Work function, surface energy and density of states near the Fermi level for a set of films that contain platinum

This table holds 9 films that contain platinum. For each one it gives the work function, surface energy and density of states near the Fermi level, as calculated with PBEsol in VASP 6.6.1.

```
crystal,crystal structure,film,work function (eV),surface energy (J/m²),DOS within 0.2 eV of the Fermi level (states/eV per atom)
PtSn4(110),Ccce,11.2 Å,4.189,0.762,0.45
TiPtSi2(100),Pmn2_1,8.1 Å,4.455,1.305,0.49
HgPtSn(110),half-Heusler,9.1 Å,4.579,0.833,0.49
CoPtSiGe(010),Pmc2_1,18.1 Å,4.739,1.996,0.32
NiPtRu2(010),Cm,6.6 Å,4.798,2.918,1.68
Al5Ni4Pt(110),P4/mmm,6.1 Å,4.815,1.680,0.47
NiPtSiGe(100),Pmn2_1,8.7 Å,4.881,1.667,0.46
Cu5Pt(001),P2/m,18.7 Å,4.975,1.763,0.37
NbPt2(001),Immm,12.7 Å,5.342,2.591,0.88
```

The work function and the surface energy tend to rise together. A larger work function usually comes with a higher surface energy. CoPtSiGe(010) and NiPtSiGe(100) are a counterexample. With 4.881 eV against 4.739 eV, NiPtSiGe(100) has the larger work function. But its surface energy is lower: 1.667 J/m², against 1.996 J/m² for CoPtSiGe(010).